**Minimum direct gap, ionisation energy and electron affinity of films that contain carbon**

The table lists minimum direct gap, ionisation energy and electron affinity for 12 films that contain carbon, calculated with PBE in CP2K. Structures were relaxed beforehand with PBEsol.

| crystal | crystal structure | film | minimum direct gap (eV) | ionisation energy (eV) | electron affinity (eV) |
|---|---|---|---|---|---|
| Sc2CO(11-20) | P-6m2 | 5.7 Å | 0.34 | 2.84 | 2.50 |
| TaPC2(11-20) | R3m | 6.1 Å | 0.43 | 3.91 | 3.76 |
| Mg3NiC4(010) | Immm | 4.3 Å | 0.67 | 4.07 | 3.44 |
| Ge2SnC3(010) | Imm2 | 15.0 Å, H-capped | 1.71 | 4.24 | 2.64 |
| SiGe5C2(11-20) | P3m1 | 7.2 Å | 0.39 | 4.59 | 4.26 |
| WSiC2(11-20) | P3m1 | 4.6 Å | 0.28 | 4.86 | 4.66 |
| Si2GeC(11-20) | P3m1 | 3.4 Å | 0.58 | 4.89 | 4.34 |
| TiSiC2(10-10) | P6_3mc | 11.2 Å | 0.58 | 4.92 | 4.38 |
| SiC(10-10) | wurtzite | 16.0 Å, H-capped | 3.02 | 4.94 | 2.33 |
| Si3GeC(010) | Cm | 3.5 Å | 1.38 | 5.10 | 4.22 |
| Al2CS(11-20) | P3m1 | 3.4 Å | 2.17 | 5.31 | 3.46 |
| BaCO3(100) | C2/m | 6.7 Å | 3.92 | 5.39 | 1.47 |

BaCO3(100) has the highest ionisation energy in the table, 5.39 eV, and Sc2CO(11-20) the lowest, 2.84 eV. As a rule, the entries with larger minimum direct gaps also show higher ionisation energies. The trend breaks for Ge2SnC3(010) and TiSiC2(10-10). Although the minimum direct gap of Ge2SnC3(010) is larger, at 1.71 eV against 0.58 eV, its ionisation energy of 4.24 eV is lower than the 4.92 eV of TiSiC2(10-10). The same holds for TaPC2(11-20) and WSiC2(11-20). With 0.43 eV, TaPC2(11-20) has a larger minimum direct gap than WSiC2(11-20) at 0.28 eV, but its ionisation energy of 3.91 eV is lower than the value of 4.86 eV found for WSiC2(11-20).